**Minimum direct gaps for a set of crystals that contain sulfur**

The following 10 crystals that contain sulfur were calculated with r2SCAN in GPAW, and the table gives their minimum direct gaps. The crystal structures had been relaxed with PBEsol before these calculations. The mean atomic mass requires no calculation beyond the formula of each crystal.

| crystal | structure | mean atomic mass (u) | minimum direct gap (eV) |
|---|---|---|---|
| MgS | zinc blende | 28 | 4.18 |
| NbCu3S4 | P-43m | 51 | 2.27 |
| MgPbS2 | R-3m | 74 | 1.85 |
| MgCd3SeS3 | P3m1 | 67 | 1.57 |
| ZnInPS | R3m | 61 | 1.24 |
| MgTiBi2S6 | R3 | 68 | 1.11 |
| NaLi2CuS2 | P-6m2 | 27 | 0.99 |
| Zn3TeSeS | P3m1 | 72 | 0.91 |
| Li2CuAgS2 | P-6m2 | 42 | 0.64 |
| NaLiTa2S6 | R32 | 58 | 0.26 |

Of the crystals listed, MgS has the largest minimum direct gap, at 4.18 eV, and NaLiTa2S6 the smallest, at 0.26 eV. Within this set, the mean atomic mass does not follow the minimum direct gap in any evident way. Averaged over the 3 crystals that contain lithium, the minimum direct gap is 0.63 eV, against 1.88 eV for the remaining crystals.